# Computed maximum zone-centre phonon frequencies without LO shift of crystals that contain silver

Below are 11 crystals that contain silver. Their maximum zone-centre phonon frequencies without LO shift come from SevenNet-0 calculations carried out in SevenNet. The mean atomic mass needs no calculation beyond the formula itself.

```
crystal     structure  mean atomic mass (u)  max. phonon at Γ, no LO shift (cm⁻¹)
AgAu2Bi         F-43m                   178                                  80.7
AgAu3Pd2         C2/m                   152                                 151.9
Ag3W       Cu3Au type                   127                                 167.5
YAgSeO            R3m                    73                                 289.6
Co2CuAg           R3m                    72                                 279.3
InAgPCl         P-6m2                    72                                 192.4
LuMnAg2O4        C2/m                    64                                 564.7
YAgSO           I-4m2                    61                                 385.9
AlAg3O3           R32                    57                                 819.3
K2CoAgF6        Fm-3m                    36                                 434.6
Li7AgO4            Cm                    18                                 606.9
```

The highest maximum zone-centre phonon frequency without LO shift belongs to AlAg3O3, at 819.3 cm⁻¹. The lowest belongs to AgAu2Bi, at 80.7 cm⁻¹. Comparing any two crystals, the one with the higher maximum zone-centre phonon frequency without LO shift usually has the lower mean atomic mass. YAgSeO and InAgPCl go against this tendency: YAgSeO has the higher maximum zone-centre phonon frequency without LO shift (289.6 cm⁻¹ against 192.4 cm⁻¹), yet its mean atomic mass, 73 u, is higher than that of InAgPCl, 72 u. A mean maximum zone-centre phonon frequency without LO shift of 533.3 cm⁻¹ holds for the 5 crystals that contain oxygen, against 217.7 cm⁻¹ for the rest.